For this exercise, 10 crystals that contain chlorine were calculated with PBE in Elk 10.4.9, and the table gives their band gaps. The atomic positions and cell shapes come from an earlier relaxation with PBEsol. The mean atomic mass in the table is simply derived from the formula of each crystal.

```
crystal            mean atomic mass (u)  band gap (eV)
BaCl2 (fluorite)                     69           5.67
SrClF (P6_3/mmc)                     47           5.62
SrCl2 (fluorite)                     53           5.45
CaCl2 (fluorite)                     37           4.84
KTlCl2 (P-3m1)                       79           3.69
CsRbSnCl6 (F-43m)                    61           2.60
Li4PCl (R-3m)                        16           0.75
Sc3Ge2Cl (P-3m1)                     53           0.00
NaAuCl2 (Amm2)                       73           0.00
Cd2PCl (P3m1)                        73           0.00
```

Consider CaCl2 4.84 eV, SrCl2 5.45 eV, BaCl2 5.67 eV. Here a single element moves down its group, and the band gap grows at each step. For this set, the mean atomic mass and the band gap appear to be unrelated.